The estimated Vickers hardness and transverse speed of sound of 14 crystals of space group P-43m were computed with UPET, using PET-OMAD-S, and are shown in the following table.

| crystal | estimated Vickers hardness (GPa) | transverse speed of sound (km/s) |
|---|---|---|
| In4SbN3 | 4.68 | 2.16 |
| GaIn3As4 | 4.07 | 2.21 |
| In4AsN3 | 5.14 | 2.28 |
| In4SbP3 | 4.18 | 2.33 |
| Ga4Sb3P | 4.53 | 2.37 |
| In4PN3 | 5.83 | 2.49 |
| Ge7Sn | 5.09 | 2.51 |
| Al4Sb3As | 4.60 | 2.71 |
| Si5Sn3 | 4.69 | 2.74 |
| Al3InP4 | 5.66 | 3.49 |
| B4Sb3As | 11.25 | 3.52 |
| Si7Ge | 7.46 | 4.24 |
| SiGe3C4 | 22.66 | 5.31 |
| GaB3N4 | 34.40 | 7.03 |

In most cases, the crystals with a higher transverse speed of sound are also those with a higher estimated Vickers hardness. The tendency does not hold for Al4Sb3As and In4AsN3. With 2.71 km/s against 2.28 km/s, Al4Sb3As has the higher transverse speed of sound, but with 4.60 GPa against 5.14 GPa, its estimated Vickers hardness is lower. Along In4PN3 5.83 GPa, In4AsN3 5.14 GPa, In4SbN3 4.68 GPa, where only one element moves down its group, the estimated Vickers hardness falls step by step.